## Computed volume per atom and density for crystals that contain caesium

The table below lists the volume per atom and density of 10 crystals that contain caesium, as calculated with PET-OMat-S in UPET. Unlike the other columns, the mean atomic mass was not calculated but derived from the formula.

```
crystal               mean atomic mass (u)  volume per atom (Å³)  density (g/cm³)
CsRb3CuIrC4 (P3m1)                    69.3                27.202              4.2
CsCoCl3 (P6_3/mmc)                    59.6                28.464              3.5
CsCu2Br3 (Cmcm)                       83.3                30.715              4.5
CsAgCl2 (P-3m1)                       77.9                30.786              4.2
CsNaGeAs2 (Ima2)                      75.7                35.808              3.5
Cs3Rb2KBr3Cl3 (Cmm2)                  79.6                36.540              3.6
Cs3K9In2As6 (Pm)                      71.5                36.566              3.2
CsAu2I3 (Cmcm)                       151.3                43.353              5.8
Cs2LiSbI5Br (Pm)                     110.9                46.007              4.0
CsSnI3 (Pnma)                        126.5                47.308              4.4
```

The volume per atom ranges from 27.202 Å³ for CsRb3CuIrC4 to 47.308 Å³ for CsSnI3. A higher mean atomic mass is, for the most part, accompanied by a larger volume per atom. CsCu2Br3 and Cs3K9In2As6 form an exception: the higher mean atomic mass belongs to CsCu2Br3 (83.3 u, compared with 71.5 u), whereas its volume per atom (30.715 Å³) is smaller than that of Cs3K9In2As6 (36.566 Å³). Taking separately the 3 crystals that contain iodine, one obtains a mean volume per atom of 45.556 Å³. The other crystals give a mean of 32.297 Å³.